### Computed maximum gap near the Fermi level, change in volume per atom and distance to the site's neighbours in point defects in crystals that contain sulfur

Here are the maximum gap near the Fermi level, change in volume per atom and distance to the site's neighbours I got for 11 point defects in crystals that contain sulfur. All values were calculated in the unnamed plane-wave code with r2SCAN+D3(BJ).

```
crystal      crystal structure                      defect  max. gap near the Fermi level (eV)  change in volume (%)  mean distance to neighbours (Å)
ZnS                        R3m                        5% C                                 2.5                -2.168                            2.019
MoS2                  P6_3/mmc   V-doped, cell of 24 atoms                                 0.6                -1.181                            2.346
WMoSe2S2                    Pm   P-doped, cell of 24 atoms                                 0.5                -0.647                            2.409
GaCuHg2S4                  I-4                      10% Ag                                 0.4                -0.599                            2.527
Ga4Te3S                     Cm  Fe-doped, cell of 32 atoms                                 0.3                -0.339                            2.550
Al3Ga5Se4S4               P3m1   P-doped, cell of 48 atoms                                 0.7                -0.313                            2.309
InSbS                     C2/m  Se-doped, cell of 36 atoms                                 1.2                 0.500                            2.675
ZrHf2Se4S2                  Cm  Br-doped, cell of 27 atoms                                 1.0                 0.537                            2.818
WSeS                     P-6m2  Te-doped, cell of 48 atoms                                 0.8                 0.901                            2.691
SiS2                 CdI2 type  Ga-doped, cell of 27 atoms                                 1.5                 1.017                            2.407
W2Se3S                    P3m1  Te-doped, cell of 24 atoms                                 1.0                 1.727                            2.703
```

Of all the crystals in the table, Te-doped W2Se3S came out with the largest change in volume per atom, 1.727 %, while ZnS with 5% C came out with the smallest change in volume per atom, -2.168 %. Crystals with a larger change in volume per atom mostly had a larger distance to the site's neighbours as well. One exception was P-doped Al3Ga5Se4S4: its change in volume per atom was larger than that of P-doped WMoSe2S2 (-0.313 % against -0.647 %), yet its distance to the site's neighbours was smaller (2.309 Å against 2.409 Å). Taking only the 3 crystals that contain tungsten, I got a mean change in volume per atom of 0.660 %. The others gave a mean of -0.318 %.